Crystals of space group P-6m2, calculated volume per atom and density

Values of volume per atom and density for 10 crystals of space group P-6m2 are given below. They were calculated with UPET 0.3.1 at the PET-MAD-S 1.6 level. The mean atomic mass needs no calculation. It is fixed by the formula.

| crystal | mean atomic mass (u) | volume per atom (Å³) | density (g/cm³) |
|---|---|---|---|
| TaV2N3 | 54 | 9.4 | 9.61 |
| V2W3N5 | 72 | 9.5 | 12.59 |
| SiC | 20 | 10.8 | 3.08 |
| LuSc2AlO6 | 39 | 11.9 | 5.41 |
| Nb4P2O | 64 | 15.7 | 6.78 |
| Sc2Zn2P2C | 42 | 16.9 | 4.12 |
| Pd8SiPb3 | 125 | 17.3 | 12.00 |
| Ga5Cd | 77 | 18.7 | 6.82 |
| Mg2In3Ag3 | 90 | 20.0 | 7.42 |
| Ge2Sn | 88 | 27.1 | 5.38 |

A higher mean atomic mass tends to go with a larger volume per atom. This is a tendency, not a strict rule. V2W3N5 and Sc2Zn2P2C go against this tendency. V2W3N5 has the higher mean atomic mass of the two (72 u against 42 u). Yet its volume per atom is smaller: 9.5 Å³ against 16.9 Å³. The largest volume per atom is found for Ge2Sn, with 27.1 Å³. The smallest is found for TaV2N3, with 9.4 Å³.